Calculated values of mean nearest-neighbour distance and band gap follow for 6 crystals of space group P-43m. Method: vdW-DF-cx. Program: VASP. The calculations do not give the mean atomic mass. The formula fixes it.

| crystal | mean nearest-neighbour distance (Å) | band gap (eV) | mean atomic mass (u) |
|---|---|---|---|
| Sn7C | 2.50 | 0.00 | 105.4 |
| MgCu3O4 | 1.95 | 0.00 | 34.9 |
| NbAu3Se4 | 2.55 | 0.48 | 125.0 |
| NbCu3Se4 | 2.44 | 1.31 | 74.9 |
| SnC7 | 1.71 | 1.34 | 25.3 |
| NbAg3Se4 | 2.54 | 1.38 | 91.6 |

The mean nearest-neighbour distance ranges from 1.71 Å for SnC7 to 2.55 Å for NbAu3Se4. In most cases, a larger mean nearest-neighbour distance goes with a higher mean atomic mass.

Compare NbAg3Se4 and Sn7C. Mean nearest-neighbour distance: 2.54 Å and 2.50 Å. Mean atomic mass: 91.6 u and 105.4 u. So NbAg3Se4 has the larger mean nearest-neighbour distance but the lower mean atomic mass. Going down the group, with all else fixed, the mean nearest-neighbour distance grows steadily: NbCu3Se4 2.44 Å, NbAg3Se4 2.54 Å, NbAu3Se4 2.55 Å.